**Crystals of space group P-6m2: elastic constant C44, formation energy, minimum optical phonon frequency and elastic constant C12**

Let's look at 12 crystals of space group P-6m2. We use MACE 0.3.16 with MACE-MPA-0 to calculate their elastic constant C44, formation energy, minimum optical phonon frequency and elastic constant C12, and the table sums them up.

| crystal | C44 (GPa) | formation energy (eV/atom) | min. optical phonon at Γ (cm⁻¹) | C12 (GPa) |
|---|---|---|---|---|
| Na2LiSbO4 | 33 | -1.46 | 95.88 | 89 |
| NbRu6Mo | 113 | -0.10 | 93.83 | 194 |
| Co7Si4 | 59 | -0.37 | 85.62 | 206 |
| ScTaBO | 126 | -1.39 | 81.87 | 158 |
| PtRu5 | 140 | 0.03 | 68.74 | 205 |
| BaNa2SnO4 | 28 | -1.78 | 38.02 | 145 |
| Tl3BrCl2 | 7 | -1.06 | 19.79 | 17 |
| VCo2Pt2Ge | 28 | -0.16 | -26.37 | 255 |
| ScGaIn2Te6 | 4 | -0.37 | -81.88 | 49 |
| NdCoAuSi3 | 13 | -0.38 | -83.37 | 155 |
| CaZnO2 | 55 | -2.17 | -139.73 | 103 |
| ZnHgS2 | 17 | -0.26 | -187.01 | 69 |

If we scan the elastic constant C12 column, VCo2Pt2Ge comes out on top and Tl3BrCl2 ends up at the bottom. When the elastic constant C12 goes up, the elastic constant C44 mostly goes up with it. Not every pair follows it. VCo2Pt2Ge has an elastic constant C12 of 255 GPa and ScTaBO one of 158 GPa, but the elastic constant C44 of VCo2Pt2Ge is 28 GPa, which is lower than the 126 GPa of ScTaBO. The elastic constant C12 doesn't separate ScTaBO from NdCoAuSi3 (158 GPa against 155 GPa), but the elastic constant C44 does: 126 GPa against 13 GPa. The 3 crystals that contain cobalt have a mean elastic constant C12 of 205 GPa, and the others have one of 114 GPa. Look at the phonon frequencies in this table. A negative number here stands for an imaginary frequency, and that tells us the structure is not stable in this form. Keep in mind that calculations like these cannot show whether every one of these crystals can be made. Some exist only on paper.